**Band gaps in crystals of space group P6_3mc**

Here we compare 6 crystals of space group P6_3mc. We calculate their band gaps with vdW-DF-C09, using SIESTA. All structures here are relaxed beforehand with PBEsol. We obtain the mean atomic mass from the formula alone, not from the calculations.

```
crystal  band gap (eV)  mean atomic mass (u)
ZnS               2.40                  48.7
SiC               1.96                  20.0
SnC               1.11                  65.4
NaSnN             1.06                  51.9
ZnCdSe2           0.81                  83.9
NbInC2            0.37                  57.9
```

We find the largest band gap for ZnS, at 2.40 eV, and the smallest band gap for NbInC2, at 0.37 eV. The mean atomic mass and the band gap mostly move in opposite directions in this table. The tendency fails for ZnS against SiC: the mean atomic mass of ZnS is higher (48.7 u versus 20.0 u), and still its band gap is larger (2.40 eV versus 1.96 eV).